Crystals of space group P-4m2 and their mean nearest-neighbour distances

The calculations cover 19 crystals of space group P-4m2. They were run with r2SCAN in VASP. The table collects the resulting mean nearest-neighbour distances. The column for mean atomic mass comes from the chemical formula alone.

```
crystal	mean nearest-neighbour distance (Å)	mean atomic mass (u)
Ta2Fe2BiSb	2.58	134.05
GePb2C	2.48	124.76
Ge2SnPb	2.69	117.79
In3AgAs2Te2	2.70	107.17
In4Sb3P	2.75	106.94
Ba2HI2F	3.00	91.41
In2SbN	2.39	91.35
HfSiGe2	2.48	87.96
GaSbAs2	2.56	85.33
Mg2Co3Pt3C2	2.14	83.47
Sr3Zr3In2C2	2.60	79.02
TaBiO4	2.13	75.65
Zr2Ag2Si3Ge	2.71	69.38
ZrHf2NbO8	2.05	55.76
CuGeP2	2.28	49.53
Zn2SO	2.10	44.70
ZnSiP2	2.29	38.85
MgZnS2	2.37	38.45
GeSnC14	1.67	22.47
```

Crystals with a larger mean nearest-neighbour distance mostly have a higher mean atomic mass as well. This is a tendency, not a strict rule. Compare Zr2Ag2Si3Ge with GePb2C. The mean nearest-neighbour distance of Zr2Ag2Si3Ge is larger, 2.71 Å against 2.48 Å. But the mean atomic mass of Zr2Ag2Si3Ge is lower, 69.38 u against 124.76 u. Ba2HI2F has the largest mean nearest-neighbour distance here, 3.00 Å. GeSnC14 has the smallest, 1.67 Å.

Keep one limit in mind. Such calculations cannot show that every crystal here can be made. Some have only been described on paper.